### Table of calculated minimum direct gap, ionisation energy and electron affinity for films with (11-20) faces that contain nitrogen

For 6 films with (11-20) faces that contain nitrogen, the minimum direct gap, ionisation energy and electron affinity were calculated with HSEsol. The calculations were performed with VASP, and the results are collected in the table. The crystal structures were relaxed beforehand with PBEsol.

```
crystal,crystal structure,film,minimum direct gap (eV),ionisation energy (eV),electron affinity (eV)
Ga2In2AsPN2(11-20),–,"7 Å, P at the surface",0.58,4.97,4.59
Al3InN4(11-20),P3m1,8.0 Å,2.51,6.12,3.61
YScIn2N4(11-20),R-3m,8.3 Å,0.87,4.34,3.47
AlGaPN(11-20),P3m1,3.5 Å,3.40,6.29,2.97
MgZnNF(11-20),P-6m2,5.3 Å,2.58,5.33,2.89
YAlN2(11-20),P3m1,6.9 Å,2.58,4.29,1.71
```

In general, a larger minimum direct gap is accompanied by a smaller electron affinity. One deviation from the trend is found when AlGaPN(11-20) is compared with YAlN2(11-20): with a larger minimum direct gap (3.40 eV against 2.58 eV), AlGaPN(11-20) nevertheless has an electron affinity that is larger (2.97 eV against 1.71 eV). Among the crystals in the table, 3 contain indium. Their mean electron affinity is 3.89 eV, while that of the others is 2.52 eV. The electron affinity ranges from 1.71 eV for YAlN2(11-20) to 4.59 eV for Ga2In2AsPN2(11-20).